Shear modulus, mean nearest-neighbour distance and band gap of crystals of three elements

Calculations with PBE+D3(BJ) in the unnamed code gave the shear modulus, mean nearest-neighbour distance and band gap of 10 crystals of three elements, which are listed in the table.

| crystal | shear modulus (GPa) | mean nearest-neighbour distance (Å) | band gap (eV) |
|---|---|---|---|
| P4Se5S (Cm) | 26.33 | 2.36 | 0.0 |
| NbMoSe4 (Pmma) | 33.86 | 2.55 | 0.0 |
| ScSbTe3 (P2/m) | 21.86 | 2.91 | 0.2 |
| ZrHf3Se8 (P-3m1) | 26.94 | 2.67 | 0.2 |
| Zr2SeS3 (Cm) | 26.92 | 2.57 | 0.5 |
| HfPt3S8 (C2/m) | 25.31 | 2.41 | 0.8 |
| SnPb3O4 (I4mm) | 14.79 | 2.26 | 0.9 |
| GeSn3S8 (I-42m) | 14.67 | 2.35 | 0.9 |
| ZrPtS4 (P-1) | 17.72 | 2.43 | 0.9 |
| LiAsF4 (C2/m) | 13.56 | 2.06 | 2.6 |

Of all entries, NbMoSe4 had the highest shear modulus, at 33.86 GPa, and LiAsF4 the lowest, at 13.56 GPa. Where the shear modulus was higher, the band gap was mostly smaller. An example that did not follow was ZrHf3Se8 against P4Se5S. The shear modulus was 26.94 GPa for ZrHf3Se8 and 26.33 GPa for P4Se5S, yet the band gap of ZrHf3Se8 (0.2 eV) was larger than that of P4Se5S (0.0 eV).